Here we turn to 8 crystals of space group C2/m. Their density, volume per atom and formation energy, as calculated with PBE+D3(BJ) in GPAW 26.7.0, are listed in the table that follows. The mean atomic mass in the table is not a result of the calculations but follows directly from the formula.

| crystal | density (g/cm³) | mean atomic mass (u) | volume per atom (Å³) | formation energy (eV/atom) |
|---|---|---|---|---|
| BiSbTeSe2 | 7.10 | 123 | 28.85 | -0.2505 |
| CuAsBr4 | 4.87 | 76 | 26.06 | -0.4992 |
| HfSnSe4 | 6.75 | 102 | 25.12 | -0.7994 |
| Zr2HfSe6 | 6.35 | 93 | 24.25 | -1.3447 |
| Sb2S3 | 4.76 | 68 | 23.71 | -0.3508 |
| TaMoS4 | 6.22 | 68 | 18.02 | -1.0921 |
| NbMoS4 | 4.90 | 53 | 17.89 | -1.0931 |
| P2TeO8 | 3.73 | 29 | 12.84 | -1.4660 |

In the table, BiSbTeSe2 has the highest density and P2TeO8 the lowest, with values of 7.10 g/cm³ and 3.73 g/cm³ respectively. The table suggests that the density generally follows the mean atomic mass: crystals whose mean atomic mass is higher mostly have a density that is higher too. The tendency does not hold for CuAsBr4 and TaMoS4. With a higher mean atomic mass (76 u against 68 u), CuAsBr4 still has a lower density (4.87 g/cm³ against 6.22 g/cm³). One might expect CuAsBr4, with its heavier atoms, to be denser than TaMoS4. It is less dense because its volume per atom is 26.06 Å³, compared with 18.02 Å³ for TaMoS4, and density is the mean atomic mass divided by this volume. The 3 crystals that contain selenium have a mean density of 6.73 g/cm³, while the remaining ones average 4.90 g/cm³.